Crystals of four elements: formation energy, density of states near the Fermi level and mean nearest-neighbour distance

Below are 12 crystals of four elements with their formation energy, density of states near the Fermi level and mean nearest-neighbour distance, all computed with PBEsol using VASP.

| crystal | formation energy (eV/atom) | DOS within 0.2 eV of the Fermi level (states/eV per atom) | mean nearest-neighbour distance (Å) |
|---|---|---|---|
| NbCrMo2N4 (P2/m) | -0.78 | 0.54 | 2.114 |
| TiMo2CN2 (P-3m1) | -0.74 | 0.49 | 2.126 |
| ZrTa3WC5 (Cm) | -0.58 | 0.33 | 2.199 |
| ZrHf2MoN4 (P2/m) | -1.60 | 0.27 | 2.210 |
| NbGaCS (R3m) | -0.33 | 0.19 | 2.229 |
| Li2Ta2Te3O3 (R3) | -1.25 | 0.44 | 2.257 |
| ZrHfCo4Ni4 (Cmmm) | -0.10 | 1.02 | 2.381 |
| Nb2NiIrSi2 (R-3m) | -0.20 | 0.42 | 2.466 |
| CrInFeCu (P4mm) | 0.41 | 0.92 | 2.558 |
| CuAg2PtSn2 (Immm) | -0.11 | 0.36 | 2.719 |
| Na2CdFeAs2 (P-4m2) | -0.15 | 0.74 | 2.766 |
| Li2PbBiSb (P4mm) | -0.11 | 0.43 | 2.908 |

A larger mean nearest-neighbour distance generally goes with a higher formation energy here, though not in every case. The tendency fails for Li2Ta2Te3O3 compared with ZrTa3WC5. Its mean nearest-neighbour distance is larger (2.257 Å against 2.199 Å), but its formation energy is lower (-1.25 eV/atom against -0.58 eV/atom).

Compared with ZrHfCo4Ni4, Na2CdFeAs2 too combines a larger mean nearest-neighbour distance (2.766 Å against 2.381 Å) with a lower formation energy (-0.15 eV/atom against -0.10 eV/atom). The formation energy is highest for CrInFeCu (0.41 eV/atom) and lowest for ZrHf2MoN4 (-1.60 eV/atom). Close in mean nearest-neighbour distance (2.229 Å, 2.257 Å), NbGaCS and Li2Ta2Te3O3 are clearly apart in formation energy (-0.33 eV/atom, -1.25 eV/atom).